The following values of the mean nearest-neighbour distance, net spin moment per atom and density refer to 9 crystals that contain oxygen and were obtained from r2SCAN calculations performed with the unnamed plane-wave code.

| crystal | structure | mean nearest-neighbour distance (Å) | net moment per atom (μB) | density (g/cm³) |
|---|---|---|---|---|
| MgNiO2 | P-6m2 | 1.9914 | 0.500 | 4.423 |
| V2GeO4F2 | Pnma | 1.8425 | 0.444 | 4.521 |
| Co2As2O7 | C2/m | 1.7578 | 0.545 | 4.816 |
| NiMoO4 | Cmcm | 1.8073 | 0.333 | 4.842 |
| TiNbMn2O8 | Cmmm | 1.9313 | 0.583 | 5.043 |
| Sr2CaRuO6 | I4/m | 2.0791 | 0.200 | 5.056 |
| Zn5CoO6 | Cm | 1.9691 | 0.251 | 5.645 |
| VSnO4 | Cmmm | 1.9425 | 0.167 | 5.920 |
| Hf2TiVO8 | Cm | 1.8878 | 0.083 | 6.192 |

The density and the net spin moment per atom tend to move in opposite directions: where the density is higher, the net spin moment per atom is mostly smaller. The tendency does not hold for TiNbMn2O8 and V2GeO4F2. With a density of 5.043 g/cm³, TiNbMn2O8 exceeds V2GeO4F2 (4.521 g/cm³) in this respect, but its net spin moment per atom of 0.583 μB is larger than that of V2GeO4F2, which is 0.444 μB. The density hardly distinguishes Co2As2O7 (4.816 g/cm³) from NiMoO4 (4.842 g/cm³), whereas the net spin moment per atom does, being 0.545 μB for the former and 0.333 μB for the latter.